We report the density of states near the Fermi level and Fermi velocity of 18 crystals that contain rhodium. The values were obtained from PBE calculations in VASP. Before these calculations, the structures were relaxed with PBEsol, which is a different method. The mean atomic mass follows from the formula alone and does not come from the calculations.

```
crystal   structure  mean atomic mass (u)  DOS within 0.2 eV of the Fermi level (states/eV per atom)  mean Fermi velocity (×10⁵ m/s)
Al2NiRh        C2/m                  53.9                                                        0.6                             4.3
LiRh        WC type                  54.9                                                        0.8                             4.4
Al2CuRh        C2/m                  55.1                                                        0.3                             7.0
AlNiCuRh       Pmm2                  63.0                                                        0.8                             2.8
AlCuRh         P3m1                  64.5                                                        0.5                             5.5
CoNi2Rh        C2/m                  69.8                                                        1.2                             2.9
Cu3Rh          Cmmm                  73.4                                                        0.7                             3.9
FeRh      CsCl type                  79.4                                                        1.0                             3.1
Al2PtRh      P4/mmm                  88.0                                                        0.4                             5.9
NiAgRh2      I4/mmm                  93.1                                                        1.4                             3.1
CoPd2Rh        C2/m                  93.7                                                        1.3                             3.0
Co2RhW       P4/mmm                 101.2                                                        0.6                             3.0
RhRu3         P-6m2                 101.5                                                        0.8                             5.4
RhRu          P-3m1                 102.0                                                        1.0                             4.6
Co2RhIr        R-3m                 103.2                                                        1.4                             3.5
Ag3Rh         P-6m2                 106.6                                                        0.7                             4.9
RhTe2     CdI2 type                 119.4                                                        0.5                             6.5
CoPt2Rh        C2/m                 138.0                                                        1.4                             3.0
```

The highest Fermi velocity in the table belongs to Al2CuRh, at 7.0 ×10⁵ m/s, and the lowest Fermi velocity to AlNiCuRh, at 2.8 ×10⁵ m/s. A higher Fermi velocity generally goes with a lower density of states near the Fermi level, although not in every case.

RhRu and Co2RhW run against this tendency. RhRu has the higher Fermi velocity of the two (4.6 ×10⁵ m/s against 3.0 ×10⁵ m/s), yet its density of states near the Fermi level is higher (1.0 states/eV per atom against 0.6 states/eV per atom). A mean Fermi velocity of 3.1 ×10⁵ m/s is found for the 5 crystals that contain cobalt, while the other crystals average 4.7 ×10⁵ m/s.